### Computed density, Poisson's ratio and Debye temperature for a set of crystals that contain sulfur

VASP 6.6.1 calculations at the PBEsol level supplied the density, Poisson's ratio and Debye temperature of the 18 crystals that contain sulfur collected here.

```
crystal,density (g/cm³),Poisson's ratio,elastic Debye temperature (K)
Ag2HgSiTe3S (Cm),6.3,0.3446,149
CdHg4S5 (Imm2),7.0,0.3776,173
MgCd3Se2S2 (P3m1),4.7,0.3702,208
ZnCd2HgS4 (Amm2),5.5,0.3612,222
Ga4Ag2As2SeS3 (C2),5.1,0.3273,269
Zn4TeSe2S (P-42m),5.3,0.3058,273
BaSO4 (Cmcm),3.9,0.3427,275
CdCS3 (R-3c),3.7,0.3456,278
BeAg2GeS4 (I-42m),4.6,0.3395,300
MgCu2SiSe2S2 (Fmm2),4.2,0.3407,311
GeSn2S3 (P-3m1),5.1,0.2523,323
MgZnS2 (P3m1),3.1,0.3442,335
Cd4SO3 (Pm-3m),7.4,0.3307,339
TaSF2 (P4/mmm),5.4,0.3213,370
Sc3PbS4 (Pm-3m),5.0,0.2742,380
LiCrS2 (P-3m1),3.4,0.2349,483
Be4Se3S (P-43m),3.9,0.2238,495
BPS2O2 (C2),2.6,0.1643,545
```

As a rule, though not without exceptions, the Poisson's ratio is lower where the Debye temperature is higher. One pair that goes against it is MgZnS2 and Zn4TeSe2S. Although MgZnS2 has the higher Debye temperature, 335 K compared with 273 K, its Poisson's ratio of 0.3442 is higher than the 0.3058 of Zn4TeSe2S.